# Table of minimum direct gaps for crystals that contain nitrogen

For 6 crystals that contain nitrogen, minimum direct gaps were computed with vdW-DF, using SIESTA, and are collected below. Before these calculations, all crystal structures had been relaxed with r2SCAN+D3(BJ). For reference, the mean atomic mass is read off the formula rather than calculated.

```
crystal  structure  mean atomic mass (u)  minimum direct gap (eV)
GaBAsN        Amm2                  42.4                      1.9
InBAsN        Amm2                  53.6                      1.2
AlBAsN        Amm2                  31.7                      2.6
AlB3N4        Imm2                  14.4                      3.2
H5C5N3O        P-1                   8.8                      2.4
GaB7N8        Imm2                  16.1                      2.0
```

- Crystals with a higher mean atomic mass tend to have a smaller minimum direct gap, though not in every case.
- An exception is AlBAsN against H5C5N3O. Its mean atomic mass is higher (31.7 u against 8.8 u), yet its minimum direct gap is larger (2.6 eV against 2.4 eV).
- Each step down the group reduces the minimum direct gap, as the series AlBAsN 2.6 eV, GaBAsN 1.9 eV, InBAsN 1.2 eV shows.